## Density, formation energy and volume per atom across a set of crystals that contain nickel

These 9 crystals that contain nickel are listed with their density, formation energy and volume per atom, which we calculated with PBE in VASP 6.6.1. Unlike the other columns, the mean atomic mass is fixed by the formula rather than calculated.

| crystal | density (g/cm³) | mean atomic mass (u) | formation energy (eV/atom) | volume per atom (Å³) |
|---|---|---|---|---|
| CoNiF4 (Cmmm) | 4.6 | 32 | -1.7354 | 11.7 |
| V2NiSnO8 (C2/m) | 4.4 | 34 | -1.9053 | 12.8 |
| Fe13Ni3 (P4/mmm) | 8.1 | 56 | 0.0164 | 11.6 |
| Co2NiCu3 (P-3m1) | 8.9 | 61 | 0.0528 | 11.4 |
| NiCu7 (Cmmm) | 8.9 | 63 | 0.0031 | 11.8 |
| CoNiRuGe6 (C2/c) | 7.5 | 73 | -0.1331 | 16.2 |
| CoNi3Pd2 (Amm2) | 9.9 | 75 | 0.0338 | 12.5 |
| NiMo2 (fluorite) | 8.7 | 84 | 0.6791 | 15.9 |
| Cs2Ni3Se4 (Fmmm) | 4.9 | 84 | -0.6637 | 28.5 |

Crystals with a larger volume per atom tend to have a higher mean atomic mass as well, though not in every case. The trend fails for CoNiF4 and Co2NiCu3. CoNiF4 leads in volume per atom, 11.7 Å³ to 11.4 Å³, and yet its mean atomic mass of 32 u is lower than the 61 u of Co2NiCu3. Cs2Ni3Se4 has the largest volume per atom in the table, 28.5 Å³, while Co2NiCu3 has the smallest, 11.4 Å³.